We calculate the maximum zone-centre phonon frequency without LO shift and mean nearest-neighbour distance of 8 crystals of space group C2 with MACE-MPA-0 in MACE, and the following table reports the results. The formula of each crystal fixes its mean atomic mass, so this column is not a computed result.

| crystal | max. phonon at Γ, no LO shift (cm⁻¹) | mean atomic mass (u) | mean nearest-neighbour distance (Å) |
|---|---|---|---|
| Al8Cu3Rh | 335.18 | 42.45 | 2.521 |
| HfTiSi2Ge2 | 303.15 | 71.30 | 2.647 |
| Zr6SiGeO16 | 787.73 | 37.67 | 1.936 |
| ZnGe2SnO7 | 889.14 | 40.12 | 1.816 |
| MgZn5O6 | 518.34 | 37.27 | 1.997 |
| YScTa2O8 | 784.05 | 51.98 | 1.969 |
| LiAsP3HO10 | 1270.44 | 20.99 | 1.529 |
| Hf2GeO6 | 865.77 | 58.40 | 1.845 |

Among these crystals, LiAsP3HO10 has the highest maximum zone-centre phonon frequency without LO shift, 1270.44 cm⁻¹, and HfTiSi2Ge2 the lowest, 303.15 cm⁻¹. Ordering the crystals by mean nearest-neighbour distance reproduces their order by maximum zone-centre phonon frequency without LO shift exactly, read backwards.